**Mean nearest-neighbour distance and work function of films with (001) faces**

In the table, 13 films with (001) faces are given with their mean nearest-neighbour distance and work function, which were obtained from PBE calculations in VASP.

```
crystal           crystal structure                    film  mean nearest-neighbour distance (Å)  work function (eV)
Ga2Co3NiAs2(001)                  –  9 Å, Ni at the surface                                 2.35                4.57
OsSi(001)                     P2_13                   9.6 Å                                 2.38                4.89
MnFe2Co2(001)                  C2/m                  13.6 Å                                 2.42                4.26
PdSe2(001)                     Pa-3                   6.2 Å                                 2.49                5.11
W2MoSi6(001)                   C222                  19.9 Å                                 2.53                4.24
TiMo(001)                    P2_1/m                  20.2 Å                                 2.61                3.41
AlIn2As3(001)                     –  8 Å, In at the surface                                 2.65                4.21
Ti2Ag(001)                   I4/mmm                  18.1 Å                                 2.85                3.89
LaP(001)                  rock salt                   9.1 Å                                 2.96                3.70
CaAg(001)                      Cmcm                   7.0 Å                                 3.01                3.25
LaAs(001)                 rock salt                   9.3 Å                                 3.04                3.68
YSb(001)                  rock salt                  15.5 Å                                 3.06                4.13
Mg(001)                         fcc                  11.3 Å                                 3.15                3.50
```

Work function and mean nearest-neighbour distance tend to run in opposite directions: where the work function is larger, the mean nearest-neighbour distance is mostly smaller. YSb(001) and TiMo(001) go against this. Although the work function of YSb(001) (4.13 eV) is larger than that of TiMo(001) (3.41 eV), a larger mean nearest-neighbour distance is obtained for YSb(001): 3.06 Å against 2.61 Å. Of all crystals in the table, CaAg(001) has the smallest work function (3.25 eV) and PdSe2(001) the largest (5.11 eV).